**Table of mean nearest-neighbour distance and bulk modulus for crystals that contain tin**

The following data cover 7 crystals that contain tin. Their mean nearest-neighbour distance and bulk modulus were calculated with PBE, using VASP 6.6.1.

```
crystal     structure  mean nearest-neighbour distance (Å)  bulk modulus (GPa)
Ge3Sn5          P-43m                                 2.73                42.8
SrZr2SnO6      P4/mmm                                 2.26               154.8
TiSnPb2O6        P4mm                                 2.07                70.6
YSn3       Cu3Au type                                 3.34                57.1
Si2GeSnO8        Immm                                 1.84               225.6
Si7SnC8            Pm                                 1.90               197.9
SnPb3Se4       P4/mmm                                 3.07                46.4
```

- The mean nearest-neighbour distance ranges from 1.84 Å for Si2GeSnO8 to 3.34 Å for YSn3.
- The bulk moduli and mean nearest-neighbour distances broadly run in opposite directions: crystals with a higher bulk modulus mostly show a smaller mean nearest-neighbour distance.
- The tendency does not hold for YSn3 and Ge3Sn5. Here the crystal with the higher bulk modulus, YSn3 (57.1 GPa against 42.8 GPa), has the larger mean nearest-neighbour distance (3.34 Å against 2.73 Å).